For this exercise, the maximum atomic spin moment and gap between filled and empty levels of 6 point defects in crystals that contain aluminium were calculated with PBE0, using the unnamed plane-wave code, and collected in the table below. The structures used here had first been relaxed with a different method, PBE.

| crystal | crystal structure | defect | max. spin moment of an atom (μB) | gap between filled and empty levels (eV) |
|---|---|---|---|---|
| Al2Ga3In3N8 | Cm | Hg-doped, cell of 32 atoms | 0.2 | 0.00 |
| Al3InO6 | R3 | Al vacancy (site 1 of 3), cell of 39 atoms | 0.5 | 1.42 |
| AlGaIn2N4 | P3m1 | In vacancy (site 1 of 2), cell of 31 atoms | 0.7 | 1.77 |
| AlN | zinc blende | Si-doped, cell of 54 atoms | 0.2 | 0.00 |
| GaAlN2 | P3m1 | 25% Mn, +2% biaxial strain in the (0001) plane | 3.5 | 0.00 |
| TaAlN2O | Cc | W-doped, cell of 30 atoms | 0.3 | 2.40 |

Averaged over the 3 crystals that contain gallium, the maximum atomic spin moment was 1.5 μB. The remaining crystals averaged 0.3 μB. Comparing the columns for maximum atomic spin moment and gap between filled and empty levels revealed no clear tendency in either direction.